## Crystals that contain germanium: density, density of states near the Fermi level and mean nearest-neighbour distance

The table lists density, density of states near the Fermi level and mean nearest-neighbour distance for 19 crystals that contain germanium. All values were calculated with PBEsol in Quantum ESPRESSO 7.5.

| crystal | structure | density (g/cm³) | DOS within 0.2 eV of the Fermi level (states/eV per atom) | mean nearest-neighbour distance (Å) |
|---|---|---|---|---|
| AlGePbH | P3m1 | 6.98 | 0.12 | 2.1132 |
| BaPd2GeP | P4mm | 7.68 | 0.43 | 2.6911 |
| NiGe | P6/mmm | 7.92 | 0.63 | 2.4276 |
| NiPd3Si3Ge | Pm | 7.81 | 0.27 | 2.3853 |
| MnFeAgGe | F-43m | 8.86 | 0.59 | 2.6076 |
| LiNi2Ge | Heusler | 7.46 | 0.62 | 2.4236 |
| V3GeN | Cmcm | 6.90 | 0.76 | 2.0875 |
| SiGe5C2 | R3m | 5.18 | 0.12 | 2.1214 |
| SiGe2Pb | P-4m2 | 6.12 | 0.10 | 2.5072 |
| MnCoAgGe | F-43m | 9.06 | 0.82 | 2.5974 |
| TiWGe | P-62m | 10.94 | 0.88 | 2.5833 |
| GeSn | wurtzite | 5.59 | 0.04 | 2.6403 |
| MoGe | P2_13 | 9.26 | 0.72 | 2.4841 |
| NbSi3Ge2C2 | Amm2 | 4.61 | 0.33 | 2.0355 |
| Cr3Ge | Pm-3n | 8.18 | 0.74 | 2.3308 |
| ZrCuGe2 | P4/nmm | 7.76 | 0.42 | 2.5892 |
| TiGe2 | Immm | 6.82 | 0.55 | 2.7282 |
| Ti3TaSi2Ge2 | Pmmm | 7.19 | 0.61 | 2.5923 |
| NiPtGe | P6_3/mmc | 13.34 | 0.60 | 2.5035 |

Sorted by density, the crystals show a mostly rising density of states near the Fermi level. A crystal with a higher density usually has a higher density of states near the Fermi level. Compare MnFeAgGe and V3GeN. For MnFeAgGe, the density is 8.86 g/cm³, for V3GeN it is 6.90 g/cm³. So the density of MnFeAgGe is higher. But the density of states near the Fermi level of MnFeAgGe, 0.59 states/eV per atom, is lower than that of V3GeN, 0.76 states/eV per atom. Compare NiGe and NiPd3Si3Ge. The density is 7.92 g/cm³ and 7.81 g/cm³, nearly equal. The density of states near the Fermi level is 0.63 states/eV per atom and 0.27 states/eV per atom, clearly different.